### Calculated exciton binding energy and refractive index at 589 nm with excitons of crystals that contain nitrogen

In this round I calculated exciton binding energy and refractive index at 589 nm with excitons for 9 crystals that contain nitrogen using VASP 6.6.1 with G0W0+BSE, and I list the values here. All structures were relaxed beforehand with r2SCAN, and I kept them fixed for the calculations reported here. I list the mean atomic mass for reference. It comes from the chemical formula, not from the calculations.

| crystal | mean atomic mass (u) | binding energy of the lowest direct exciton (eV) | refractive index at 589 nm, with excitons |
|---|---|---|---|
| Hf2CN4 (P-3m1) | 60.72 | 0.347 | 2.5 |
| SbNO (Cc) | 50.59 | 0.730 | 2.2 |
| BaCN2 (R-3m) | 44.34 | 1.454 | 1.8 |
| Zr2CN4 (P-3m1) | 35.78 | 0.290 | 2.7 |
| ScAl3N4 (P3m1) | 22.74 | 0.449 | 2.3 |
| PNO (Cc) | 20.33 | 1.688 | 1.8 |
| CuBC4N4 (P-43m) | 17.84 | 1.561 | 1.9 |
| MgCN2 (R-3m) | 16.08 | 1.992 | 1.8 |
| LiN3 (C2/m) | 12.24 | 2.950 | 1.7 |

On the whole, a lower refractive index at 589 nm with excitons is mostly found in the crystals whose exciton binding energy is larger. The trend fails for CuBC4N4 and BaCN2. CuBC4N4 leads in exciton binding energy, 1.561 eV to 1.454 eV, and yet its refractive index at 589 nm with excitons of 1.9 is higher than the 1.8 of BaCN2. LiN3 comes out with the largest exciton binding energy in the table, 2.950 eV, while the smallest exciton binding energy, 0.290 eV, belongs to Zr2CN4.